### Table of Fermi velocity and density of states near the Fermi level for crystals of two elements

Below are calculated values of the Fermi velocity and density of states near the Fermi level for 14 crystals of two elements. The method is SCAN, and the program is VASP. The structures used here come from an earlier relaxation with PBEsol. The mean atomic mass is not a result of the calculations. It follows from the formula.

| crystal | structure | mean atomic mass (u) | mean Fermi velocity (×10⁵ m/s) | DOS within 0.2 eV of the Fermi level (states/eV per atom) |
|---|---|---|---|---|
| NbAs | WC type | 84 | 3.609 | 0.177 |
| NbP | WC type | 62 | 3.505 | 0.205 |
| WGe2 | I4/mmm | 110 | 4.736 | 0.214 |
| Ag3Sb | Pmm2 | 111 | 9.344 | 0.268 |
| TaB2 | P6/mmm | 68 | 9.332 | 0.307 |
| MoN | NiAs type | 55 | 7.306 | 0.444 |
| MoB2 | P6/mmm | 39 | 6.941 | 0.460 |
| InAs | P4/mmm | 95 | 11.330 | 0.476 |
| ZrAg2 | I4/mmm | 102 | 2.591 | 0.506 |
| FeS | NiAs type | 44 | 2.894 | 0.644 |
| FeTe | NiAs type | 92 | 3.343 | 0.806 |
| FeSe | NiAs type | 67 | 3.735 | 0.814 |
| MnW | R-3m | 119 | 4.534 | 0.974 |
| TiTa | Cmmm | 114 | 3.778 | 1.647 |

Knowing the density of states near the Fermi level of a crystal here says little about its Fermi velocity.